The density and lattice parameter a of crystals of space group F-43m that contain bismuth

We calculated the density and lattice parameter a of 6 crystals of space group F-43m that contain bismuth. The calculations used PBE and were run in SIESTA 5.4.2. Unlike the other columns, the mean atomic mass was not calculated. It is taken from the formula.

| crystal | density (g/cm³) | mean atomic mass (u) | a (Å) |
|---|---|---|---|
| KSrTiBiO6 | 5.75 | 48.0 | 8.21 |
| KSrSnBiO6 | 6.01 | 55.0 | 8.47 |
| CaTaBiO6 | 6.43 | 58.4 | 8.16 |
| KSrHfBiO6 | 6.82 | 61.0 | 8.41 |
| Li2AgBi | 6.88 | 82.7 | 6.84 |
| Cu2AgBi | 10.17 | 111.0 | 6.62 |

Crystals with a higher mean atomic mass mostly have a smaller lattice parameter a. KSrSnBiO6 and KSrTiBiO6 break the tendency. With 55.0 u, KSrSnBiO6 has a higher mean atomic mass than KSrTiBiO6, which has 48.0 u. Yet the lattice parameter a of KSrSnBiO6, 8.47 Å, is larger than that of KSrTiBiO6, 8.21 Å. At the top of the range in lattice parameter a is KSrSnBiO6, with 8.47 Å. At the bottom is Cu2AgBi, with 6.62 Å. Calculations of this kind do not tell us whether each crystal can be made. Some of them exist only on paper.